Calculations with HSE06@PBE in GPAW were carried out for 11 point defects in crystals that contain hafnium, and the resulting maximum gap near the Fermi level and maximum atomic spin moment are collected in the table. Geometries were taken from a previous relaxation with PBE.

```json
[
  {"crystal": "La2HfWO8", "crystal structure": "Pc", "defect": "La vacancy (site 1 of 2), cell of 23 atoms", "max. gap near the Fermi level (eV)": 2.01, "max. spin moment of an atom (μB)": 0.39},
  {"crystal": "Zr2HfSiO8", "crystal structure": "Cmmm", "defect": "Nb-doped, cell of 48 atoms", "max. gap near the Fermi level (eV)": 2.20, "max. spin moment of an atom (μB)": 0.66},
  {"crystal": "HfSn3O8", "crystal structure": "C2/m", "defect": "12.5% N", "max. gap near the Fermi level (eV)": 2.87, "max. spin moment of an atom (μB)": 0.31},
  {"crystal": "HfGeO4", "crystal structure": "Cmmm", "defect": "Ge vacancy, cell of 23 atoms", "max. gap near the Fermi level (eV)": 2.88, "max. spin moment of an atom (μB)": 0.61},
  {"crystal": "Hf2SiGeO8", "crystal structure": "I-4", "defect": "Nb-doped, cell of 24 atoms", "max. gap near the Fermi level (eV)": 3.03, "max. spin moment of an atom (μB)": 0.75},
  {"crystal": "Zr3HfO8", "crystal structure": "I-42m", "defect": "N-doped, cell of 24 atoms", "max. gap near the Fermi level (eV)": 3.10, "max. spin moment of an atom (μB)": 0.23},
  {"crystal": "HfSiO4", "crystal structure": "I4_1/amd", "defect": "25% Nb", "max. gap near the Fermi level (eV)": 3.47, "max. spin moment of an atom (μB)": 0.75},
  {"crystal": "Li8HfO6", "crystal structure": "R-3", "defect": "16.7% N", "max. gap near the Fermi level (eV)": 3.54, "max. spin moment of an atom (μB)": 0.26},
  {"crystal": "HfO2", "crystal structure": "P2_1/c", "defect": "25% Nb", "max. gap near the Fermi level (eV)": 3.61, "max. spin moment of an atom (μB)": 0.68},
  {"crystal": "ZrHfO4", "crystal structure": "P-4m2", "defect": "Zr vacancy, +2.4% biaxial strain in the (001) plane, cell of 23 atoms", "max. gap near the Fermi level (eV)": 3.81, "max. spin moment of an atom (μB)": 0.40},
  {"crystal": "MgHf2ZnO6", "crystal structure": "R3", "defect": "Mg vacancy, cell of 39 atoms", "max. gap near the Fermi level (eV)": 4.85, "max. spin moment of an atom (μB)": 0.20}
]
```

Of all entries, the Mg vacancy in MgHf2ZnO6 has the largest maximum gap near the Fermi level, at 4.85 eV, while the La vacancy in La2HfWO8 has the smallest maximum gap near the Fermi level, at 2.01 eV. No clear relation between maximum atomic spin moment and maximum gap near the Fermi level is seen in this table.